The table we put together listed the change in volume per atom and maximum gap near the Fermi level of 9 point defects in crystals that contain caesium, all calculated with PBEsol in VASP 6.6.1.

```json
[
  {"crystal": "CsRbLiInCl6", "crystal structure": "F-43m", "defect": "Cd-doped, cell of 40 atoms", "change in volume (%)": 0.29, "max. gap near the Fermi level (eV)": 3.051},
  {"crystal": "CsLaAsCl", "crystal structure": "R3m", "defect": "Se-doped, cell of 28 atoms", "change in volume (%)": 0.20, "max. gap near the Fermi level (eV)": 1.515},
  {"crystal": "Cs2MnS2", "crystal structure": "Ibam", "defect": "25% P", "change in volume (%)": -0.04, "max. gap near the Fermi level (eV)": 0.235},
  {"crystal": "CsCaF3", "crystal structure": "cubic perovskite", "defect": "Bi-doped, cell of 35 atoms", "change in volume (%)": 2.68, "max. gap near the Fermi level (eV)": 3.952},
  {"crystal": "Cs2SnBr6", "crystal structure": "Fm-3m", "defect": "4.17% Se", "change in volume (%)": -0.43, "max. gap near the Fermi level (eV)": 0.567},
  {"crystal": "Cs3Sb2Cl9", "crystal structure": "P321", "defect": "As-doped, cell of 28 atoms", "change in volume (%)": -2.31, "max. gap near the Fermi level (eV)": 2.210},
  {"crystal": "Cs2ReCl6", "crystal structure": "Fm-3m", "defect": "S-doped, cell of 36 atoms", "change in volume (%)": -0.47, "max. gap near the Fermi level (eV)": 0.512},
  {"crystal": "Cs2PbO3", "crystal structure": "Cmcm", "defect": "8.33% N", "change in volume (%)": 0.69, "max. gap near the Fermi level (eV)": 0.379},
  {"crystal": "CsRb3H4", "crystal structure": "Pm-3m", "defect": "Na-doped, cell of 32 atoms", "change in volume (%)": -4.67, "max. gap near the Fermi level (eV)": 2.425}
]
```

For change in volume per atom, the range ran from −4.67 % for Na-doped CsRb3H4 up to 2.68 % for Bi-doped CsCaF3. Between change in volume per atom and maximum gap near the Fermi level we found no clear relation in this table.